For 9 crystals of three elements, the density of states near the Fermi level and maximum atomic spin moment were calculated with PBEsol, using PySCF 2.15.1. The results are given in the table below. The crystal structures had been relaxed with PBE before these calculations.

| crystal | structure | DOS within 0.2 eV of the Fermi level (states/eV per atom) | max. spin moment of an atom (μB) |
|---|---|---|---|
| YTiSi | P4/nmm | 1.065 | 0.00 |
| PrSbTe | P4/nmm | 3.707 | 2.39 |
| NbCrO4 | Cmmm | 0.173 | 2.91 |
| Li2VTe2 | P-4m2 | 0.497 | 3.28 |
| NdFeO3 | cubic perovskite | 3.279 | 3.44 |
| Mn3GaP | Pm-3m | 0.691 | 3.67 |
| Li2CrTe2 | P-4m2 | 0.394 | 4.21 |
| SmSbTe | P4/nmm | 1.492 | 5.72 |
| SmB5P | P4mm | 0.751 | 5.97 |

The density of states near the Fermi level ranges from 0.173 states/eV per atom for NbCrO4 to 3.707 states/eV per atom for PrSbTe. No clear connection between the density of states near the Fermi level and the maximum atomic spin moment can be seen among these crystals.